The table below lists the gap between filled and empty levels and substitution energy of 10 palladium-doped crystals. I calculated all values with r2SCAN in VASP 6.6.1.

```
crystal	crystal structure	defect	gap between filled and empty levels (eV)	substitution energy (eV)
Rb2PtCl4	P4/mmm	Pd-doped, cell of 28 atoms	1.74	-0.299
TiO2	Pbcn	Pd-doped, cell of 24 atoms	1.51	8.931
HfSiO4	I4_1/amd	Pd-doped, cell of 48 atoms	1.02	13.440
Ag2O3	Fdd2	Pd-doped, cell of 30 atoms	0.29	-0.595
SiC	P6_3mc	Pd-doped, cell of 48 atoms	0.10	5.172
Cu2ZnSnSe4	I-42m	Pd-doped, cell of 32 atoms	0.00	1.373
Au2P3	C2/m	Pd-doped, cell of 30 atoms	0.00	0.093
HgS	zinc blende	Pd-doped, cell of 32 atoms	0.00	1.028
NbCuWMo	F-43m	Pd-doped, cell of 32 atoms	0.00	-0.418
CdSe	wurtzite	Pd-doped, cell of 36 atoms	0.00	2.417
```

If I sort the crystals by gap between filled and empty levels, the substitution energies show no clear pattern along the list. The mean gap between filled and empty levels is 0.94 eV for the 3 crystals that contain oxygen and 0.26 eV for all other crystals here.